The values in this table are minimum direct gap, transverse speed of sound and elastic constant C44 for 12 crystals of two elements, calculated in CP2K at the rev-vdW-DF2 level.

```
crystal    structure  minimum direct gap (eV)  transverse speed of sound (km/s)  C44 (GPa)
B2Te5           I4/m                    0.988                             2.099         24
BP          wurtzite                    2.824                             7.436        135
BSb      zinc blende                    2.646                             3.762        102
CeO2        fluorite                    1.950                             3.055         45
SrTe       rock salt                    2.389                             2.138         15
RuS2            Pa-3                    0.727                             4.561        101
BP       zinc blende                    3.483                             7.394        186
BAs      zinc blende                    3.305                             4.926        144
KF         rock salt                    6.044                             2.725         13
AlN        rock salt                    5.471                             7.408        316
BN       zinc blende                    8.773                            10.467        441
RbF        rock salt                    5.592                             1.987         10
```

The elastic constant C44 and the transverse speed of sound broadly move together here. A higher elastic constant C44 usually means a higher transverse speed of sound, though not in every case. B2Te5 and KF are a case where the trend breaks. Although B2Te5 has the higher elastic constant C44, at 24 GPa versus 13 GPa, its transverse speed of sound is lower, at 2.099 km/s versus 2.725 km/s. BP (wurtzite) and BP (zinc blende) break the pattern as well. Although BP (zinc blende) has the higher elastic constant C44 (186 GPa, compared with 135 GPa for BP (wurtzite)), its transverse speed of sound of 7.394 km/s is lower than the 7.436 km/s of BP (wurtzite). The highest transverse speed of sound in the table belongs to BN (10.467 km/s), and the lowest to RbF (1.987 km/s). The series BN 10.467 km/s, BP (zinc blende) 7.394 km/s, BAs 4.926 km/s, BSb 3.762 km/s changes one element down a group, and the transverse speed of sound decreases each time.